Outward shift of the neighbours and defect formation energy of point defects in crystals that contain silicon, calculated values

Below are 6 point defects in crystals that contain silicon with their outward shift of the neighbours and defect formation energy. The values were calculated with PBE+D3, using CP2K 2026.2.

```
crystal    crystal structure                                               defect  mean outward shift of neighbours (Å)  defect formation energy (eV)
SiGeO4                    Pc                  Ge-on-Si antisite, cell of 24 atoms                                   0.1                         3.651
Si2GeC                   R3m                  Si-on-Ge antisite, cell of 28 atoms                                   0.0                        -0.419
SiSnSe2S2                 Pm  S vacancy (next to 2 Si and 1 Sn), cell of 23 atoms                                  -0.1                         1.274
SiGeSn2O8               C2/m                  Si-on-Sn antisite, cell of 36 atoms                                  -0.2                        -2.857
Si2SnO6                   C2            O vacancy (site 2 of 3), cell of 35 atoms                                  -0.2                         5.051
CdSiAs2                  R3m                         Si vacancy, cell of 27 atoms                                  -0.5                        -0.339
```

The outward shift of the neighbours is largest for the Ge-on-Si antisite in SiGeO4 (0.1 Å) and smallest for the Si vacancy in CdSiAs2 (-0.5 Å). Sorting by outward shift of the neighbours does not sort the defect formation energy in any recognizable way. Split the table by whether the crystals contain germanium: the 3 that do average 0.0 Å in outward shift of the neighbours, the others -0.3 Å. All defects here are neutral. Their energies refer to atoms exchanged with the pure elements.